Calculations with PBEsol+D3, performed in SIESTA, provide the electron affinity, ionisation energy and minimum direct gap of the 7 films with (11-20) faces shown below. Structural relaxation preceded the calculations and was carried out with PBEsol.

| crystal | crystal structure | film | electron affinity (eV) | ionisation energy (eV) | minimum direct gap (eV) |
|---|---|---|---|---|---|
| GaBiO3(11-20) | R3c | 8.3 Å | 4.11 | 6.37 | 2.3 |
| Ga5As3P2(11-20) | R3m | 7.9 Å | 3.99 | 5.03 | 1.6 |
| GaSb(11-20) | wurtzite | 4.3 Å | 3.68 | 5.01 | 1.3 |
| LiAlS2(11-20) | P3m1 | 11.3 Å | 3.59 | 5.89 | 2.4 |
| Zn2CdSe2S(11-20) | P3m1 | 6.0 Å | 3.54 | 5.70 | 2.2 |
| Mg3P2(11-20) | P-3m1 | 12.4 Å | 3.19 | 4.16 | 1.0 |
| CsLuS2(11-20) | P6_3/mmc | 7.9 Å | 1.51 | 3.94 | 2.4 |

In most cases, a crystal with a larger electron affinity than another also has the higher ionisation energy of the two. The tendency does not hold for Ga5As3P2(11-20) and LiAlS2(11-20): Ga5As3P2(11-20) has the larger electron affinity of the two, 3.99 eV against 3.59 eV, but its ionisation energy, 5.03 eV, is lower than that of LiAlS2(11-20), 5.89 eV. In the case of GaSb(11-20) and Zn2CdSe2S(11-20), too, the expected relation does not hold. The electron affinity of GaSb(11-20) is larger (3.68 eV versus 3.54 eV for Zn2CdSe2S(11-20)), but the ionisation energy of GaSb(11-20) is lower (5.01 eV versus 5.70 eV).